The following entries cover 9 crystals that contain zinc. Their volume per atom and density are calculated values, obtained with MACE-MPA-0 in MACE 0.3.16. The mean atomic mass is not a calculated result but follows directly from the formula.

| crystal | structure | mean atomic mass (u) | volume per atom (Å³) | density (g/cm³) |
|---|---|---|---|---|
| MgZnTe2 | Pmn2_1 | 86.22 | 32.277 | 4.44 |
| Zn4CdTe5 | I-4m2 | 101.19 | 31.138 | 5.40 |
| ZnBeTeSe | Pmm2 | 70.24 | 23.215 | 5.02 |
| Zn2GaAgS4 | I-4 | 54.57 | 21.233 | 4.27 |
| Ba2ZnCuO4 | P4/mmm | 58.45 | 18.093 | 5.36 |
| MnZnO2 | P-6m2 | 38.08 | 12.725 | 4.97 |
| MgZn3O4 | Pm | 35.56 | 12.337 | 4.79 |
| Mg3Zn3Al4N8 | C2 | 27.17 | 11.502 | 3.92 |
| Mg4ZnCdO6 | Pm | 30.92 | 10.412 | 4.93 |

The volume per atom is largest for MgZnTe2 and smallest for Mg4ZnCdO6, the two values being 32.277 Å³ and 10.412 Å³. On the whole, the mean atomic mass is higher where the volume per atom is larger. The tendency does not hold for MgZnTe2 and Zn4CdTe5. With a volume per atom of 32.277 Å³, MgZnTe2 exceeds Zn4CdTe5 (31.138 Å³), while its mean atomic mass of 86.22 u is lower than the 101.19 u of Zn4CdTe5. A mean volume per atom of 28.877 Å³ is found for the 3 crystals that contain tellurium, and one of 14.384 Å³ for the remainder.